Log entry: density and volume per atom of crystals of two elements

This entry collects density and volume per atom of 19 crystals of two elements. We calculated everything with RPBE, using the unnamed plane-wave code. Mean atomic mass comes straight from the formula, not from the calculations.

| crystal | density (g/cm³) | mean atomic mass (u) | volume per atom (Å³) |
|---|---|---|---|
| SiO2 (rutile) | 4.0 | 20.03 | 8.22 |
| YbH3 (Fm-3m) | 8.6 | 44.02 | 8.49 |
| CoO (rock salt) | 6.3 | 37.47 | 9.92 |
| SiC (P6_3mc) | 3.1 | 20.05 | 10.66 |
| MnO (rock salt) | 5.1 | 35.47 | 11.56 |
| SnO2 (fluorite) | 7.2 | 50.24 | 11.60 |
| HfO2 (P4_2/nmc) | 9.9 | 70.16 | 11.73 |
| TaN (P6/mmm) | 13.7 | 97.48 | 11.85 |
| NiSi (Pnma) | 5.8 | 43.39 | 12.47 |
| BAs (zinc blende) | 5.0 | 42.87 | 14.18 |
| CuS (rock salt) | 5.3 | 47.80 | 15.11 |
| MnAs (NiAs type) | 6.4 | 64.93 | 16.97 |
| SrO (rock salt) | 4.7 | 51.81 | 18.16 |
| ScAl (CsCl type) | 3.0 | 35.97 | 19.83 |
| InP (rock salt) | 5.6 | 72.90 | 21.77 |
| BeTe (zinc blende) | 4.9 | 68.31 | 23.35 |
| PbS (P4/nmm) | 7.1 | 119.63 | 28.14 |
| PbSe (rock salt) | 7.6 | 143.09 | 31.21 |
| HgTe (zinc blende) | 7.1 | 164.09 | 38.58 |

Mean atomic mass and volume per atom tend to go up together here: where the mean atomic mass is higher, the volume per atom is mostly larger as well. HfO2 and ScAl don't fit this. The mean atomic mass of HfO2 is higher (70.16 u vs. 35.97 u), but its volume per atom of 11.73 Å³ is smaller than the 19.83 Å³ of ScAl. Mean volume per atom: 10.45 Å³ for the 3 crystals that contain silicon, 18.28 Å³ for all others. Of all crystals in the table, HgTe has the largest volume per atom (38.58 Å³) and SiO2 the smallest volume per atom (8.22 Å³).